Data set on crystals of three elements: minimum direct gaps

The table below lists the minimum direct gaps of 14 crystals of three elements, as calculated with PBE+U in VASP. The geometries were taken from an earlier relaxation with PBE. The column of mean atomic mass is given for reference and follows from the formula alone.

```
crystal   structure  minimum direct gap (eV)  mean atomic mass (u)
TiSn3O8        Immm                      1.8                  44.3
ZrMo2O8        C2/c                      3.2                  37.4
Si2SnO6          C2                      3.4                  30.1
ZnSiN2       P2_1/c                      3.4                  30.4
Hf3GeO8        Pmmm                      1.4                  61.3
Ti2N2O           Cc                      1.8                  27.9
Ta3NbO10       Pmm2                      2.5                  56.8
BaFe2S4        I4/m                      1.8                  53.9
Si2GeO6          C2                      4.7                  25.0
LaY3O6           Pm                      4.0                  50.2
ZnGeAs2      Pna2_1                      0.2                  72.0
KFeTe2         C2/c                      0.6                  87.5
CaTiO3       I4/mcm                      2.9                  27.2
Li4TiO4        Cmcm                      5.0                  15.5
```

The mean atomic masses roughly run against the minimum direct gaps, with the lower mean atomic masses found mostly among the crystals of larger minimum direct gap. A counterexample is LaY3O6, whose minimum direct gap (4.0 eV) is larger than that of Ti2N2O (1.8 eV) but whose mean atomic mass (50.2 u) is higher than the value for Ti2N2O (27.9 u). The smallest minimum direct gap was calculated for ZnGeAs2, 0.2 eV, whereas Li4TiO4 reaches the largest minimum direct gap in the set, 5.0 eV.